Here you will find calculated values of the surface energy and mean nearest-neighbour distance for 9 films with (11-20) faces. The calculations were done with PET-OMAD-S in UPET 0.3.1.

\begin{tabular}{lrrrr}
\hline
crystal & crystal structure & film & surface energy (J/m²) & mean nearest-neighbour distance (Å) \\
\hline
AlGa2In2As5(11-20) & R3m & 8.4 Å & 0.6 & 2.4951 \\
CuAg(11-20) & R-3m & 6.9 Å & 1.4 & 2.5653 \\
ZnCdTeSe(11-20) & R3m & 10.9 Å & 0.3 & 2.5072 \\
SnTeSe(11-20) & P3m1 & 4.1 Å & 0.4 & 2.7526 \\
SrMg2N2(11-20) & P-3m1 & 3.6 Å & 1.3 & 2.1058 \\
GePb(11-20) & P3m1 & 7.8 Å & 0.4 & 2.7406 \\
In3SbAsP(11-20) & P3m1 & 4.3 Å & 0.4 & 2.5840 \\
GaAlN2(11-20) & R-3m & 7.3 Å & 2.6 & 1.9867 \\
ScTiCN(11-20) & R3m & 6.2 Å & 2.8 & 1.9909 \\
\hline
\end{tabular}

The largest mean nearest-neighbour distance in the table belongs to SnTeSe(11-20), at 2.7526 Å. The smallest belongs to GaAlN2(11-20), at 1.9867 Å. Looking at the surface energy and the mean nearest-neighbour distance side by side, one tends to fall as the other rises. CuAg(11-20) and AlGa2In2As5(11-20) go against this tendency. The surface energy of CuAg(11-20) (1.4 J/m²) is higher than that of AlGa2In2As5(11-20) (0.6 J/m²), yet its mean nearest-neighbour distance (2.5653 Å) is larger than the mean nearest-neighbour distance of AlGa2In2As5(11-20) (2.4951 Å).